Minimum optical phonon frequency, lattice parameter a and density computed for crystals of space group P4/mbm

GPAW was used to calculate the minimum optical phonon frequency, lattice parameter a and density of 8 crystals of space group P4/mbm with PBE, and the results were entered in the table.

| crystal | min. optical phonon at Γ (cm⁻¹) | a (Å) | density (g/cm³) |
|---|---|---|---|
| KBaI3 | -36 | 9.1425 | 3.30 |
| KCaI3 | -28 | 8.4784 | 3.41 |
| Y3Ag2 | 44 | 8.3410 | 6.12 |
| Li3Ge2 | 76 | 7.2881 | 3.22 |
| Hf3Ge2 | 91 | 7.1680 | 11.87 |
| Na2HCl | -88 | 6.7180 | 1.81 |
| Li2HCl | -230 | 6.0803 | 1.49 |
| Sr2ZrSnO6 | -70 | 5.7859 | 5.75 |

Hf3Ge2 showed the highest minimum optical phonon frequency in the table (91 cm⁻¹), while the lowest minimum optical phonon frequency, -230 cm⁻¹, was found for Li2HCl. The table showed a tendency for crystals of higher density to have a higher minimum optical phonon frequency. The tendency did not hold for Sr2ZrSnO6 and Li3Ge2. With a higher density (5.75 g/cm³ against 3.22 g/cm³), Sr2ZrSnO6 nevertheless had the lower minimum optical phonon frequency of the two (-70 cm⁻¹ against 76 cm⁻¹).

In the table of phonon frequencies, negative values stood for imaginary frequencies, which showed that the structure was not stable in this form.